Density and volume per atom of crystals of three elements

For 14 crystals of three elements we calculated density and volume per atom with PBE, using VASP 6.6.1, and collected the results in the table. The mean atomic mass needs no calculation, since the formula already fixes it.

| crystal | structure | mean atomic mass (u) | density (g/cm³) | volume per atom (Å³) |
|---|---|---|---|---|
| Pb4TeSe3 | I4/mmm | 149 | 7.9 | 31.51 |
| Hf4N2O | P-3m1 | 108 | 13.4 | 13.38 |
| SmZn3I2 | P4/mmm | 100 | 5.3 | 31.09 |
| NaSr2Sn3 | P6/mmm | 92 | 4.1 | 37.23 |
| Pb2CO2 | I4/mmm | 92 | 8.5 | 17.95 |
| TlMoS2 | P4/mmm | 91 | 6.4 | 23.68 |
| Ga2Cd3O | P3m1 | 82 | 6.4 | 21.27 |
| ZrGa3Ag | Pm-3m | 82 | 6.0 | 22.52 |
| Co5RuSi6 | P4/mmm | 47 | 7.0 | 11.17 |
| CaGe2N3 | Cmc2_1 | 38 | 4.5 | 13.96 |
| MoB3P4 | P-43m | 32 | 3.7 | 14.07 |
| Mg2ZnO3 | Cmc2_1 | 27 | 3.7 | 12.21 |
| Sc2NF3 | P-4m2 | 27 | 3.8 | 11.64 |
| ZnAl2O4 | spinel | 26 | 4.5 | 9.75 |

The volume per atom ranges from 9.75 Å³ for ZnAl2O4 up to 37.23 Å³ for NaSr2Sn3. Crystals with a larger volume per atom mostly have a higher mean atomic mass as well. ZrGa3Ag and Hf4N2O go against this. The volume per atom is 22.52 Å³ for ZrGa3Ag and 13.38 Å³ for Hf4N2O, while the mean atomic mass is 82 u for ZrGa3Ag and 108 u for Hf4N2O, so ZrGa3Ag has the lower mean atomic mass despite its larger volume per atom.